Here are 9 crystals that contain silver. The columns show volume per atom, formation energy and density. These are calculated values. The method is PET-OMat-S, and the program is UPET 0.3.1. The atomic mass values are not results of the calculations. They follow from the composition in the formula.

| crystal | volume per atom (Å³) | formation energy (eV/atom) | density (g/cm³) | mean atomic mass (u) |
|---|---|---|---|---|
| GaAgRe2 (P4/mmm) | 15.35 | 0.654 | 14.878 | 137.50 |
| AgBiS (Pnma) | 29.02 | -0.069 | 6.655 | 116.30 |
| MgZrTlAg (F-43m) | 21.18 | -0.042 | 8.386 | 106.94 |
| Cu4Ag3Pt (Pmm2) | 14.55 | 0.034 | 11.027 | 96.61 |
| TiAlAg6 (Pmm2) | 17.19 | 0.021 | 8.720 | 90.26 |
| AlAgSe2 (P-4m2) | 25.24 | -0.593 | 4.815 | 73.20 |
| SrAg2Si2 (I4/mmm) | 20.50 | -0.298 | 5.824 | 71.91 |
| Fe2CoAg (Pmmm) | 13.27 | 0.227 | 8.715 | 69.62 |
| Al3Cu2Ag (P2/m) | 14.64 | -0.097 | 5.973 | 52.65 |

The formation energy tends to follow the density. Crystals whose density is higher mostly have a formation energy that is higher. Not every pair fits. Cu4Ag3Pt has the higher density, 11.027 g/cm³ compared with 8.715 g/cm³ for Fe2CoAg. Its formation energy, 0.034 eV/atom, is lower than the 0.227 eV/atom of Fe2CoAg.